The values in the table were not taken from experiment but calculated with PET-MAD-S 1.6 in UPET: they gave the elastic constant C11 and formation energy of 7 crystals that contain titanium.

| crystal | C11 (GPa) | formation energy (eV/atom) |
|---|---|---|
| Ti3SiGe2 (P6_3/mmc) | 141.3 | -0.5017 |
| TiNbPtRu (P4mm) | 247.3 | -0.6394 |
| TiMoC (P31m) | 338.6 | -0.5826 |
| TiTaNbC3 (P3m1) | 441.9 | -0.8557 |
| TiAl3 (Cu3Au type) | 166.6 | -0.4102 |
| Hf3TiC4 (P4/mmm) | 452.1 | -1.0743 |
| Ti6NbN7 (R-3m) | 436.0 | -1.8720 |

At one end of the range stood TiAl3, with a formation energy of -0.4102 eV/atom, the highest formation energy in the table. At the other end stood Ti6NbN7, with -1.8720 eV/atom. Crystals with a higher elastic constant C11 mostly had a lower formation energy, though the tendency was not strict.

Comparing TiMoC with TiNbPtRu gave a counterexample. The elastic constant C11 of TiMoC, 338.6 GPa, was higher than that of TiNbPtRu, 247.3 GPa, whereas its formation energy, -0.5826 eV/atom, was higher than the -0.6394 eV/atom found for TiNbPtRu. For the 3 entries that contain niobium, the mean formation energy came to -1.1224 eV/atom, whereas the other entries gave -0.6422 eV/atom. A useful comparison was that of TiTaNbC3 with Ti6NbN7. Their elastic constants C11 of 441.9 GPa and 436.0 GPa were almost equal, while their formation energies of -0.8557 eV/atom and -1.8720 eV/atom were not.